The table lists change in volume per atom, distance to the site's neighbours and substitution energy for 7 point defects in crystals that contain gold, calculated with HSE06 in the unnamed plane-wave code.

```
crystal     crystal structure                      defect  change in volume (%)  mean distance to neighbours (Å)  substitution energy (eV)
CaAl8Au4Si               P4mm  Ag-doped, cell of 28 atoms                  0.34                             2.62                      1.14
TiAu                   P4/nmm  Ag-doped, cell of 32 atoms                  0.04                             2.98                      0.79
In2Au            antifluorite  Hg-doped, cell of 24 atoms                  0.32                             2.90                      0.42
AuSn                NiAs type   V-doped, cell of 32 atoms                 -0.70                             2.84                      0.22
AuSnSb                  P2_13   S-doped, cell of 24 atoms                 -1.08                             2.66                      0.00
SrGa2Au2                 Cmme  Al-doped, cell of 30 atoms                 -0.37                             2.59                     -0.20
K2AuBr4                P4/mmm  Ca-doped, cell of 28 atoms                 -2.17                             3.12                     -1.70
```

- In this table, a higher substitution energy usually comes with a larger change in volume per atom.
- An exception: Ag-doped TiAu has a higher substitution energy than Hg-doped In2Au (0.79 eV against 0.42 eV), yet its change in volume per atom is smaller (0.04 % against 0.32 %).
- The highest substitution energy belongs to Ag-doped CaAl8Au4Si, at 1.14 eV, and the lowest substitution energy to Ca-doped K2AuBr4, at -1.70 eV.

The defects are neutral, and their energies are for atoms exchanged with the pure elements.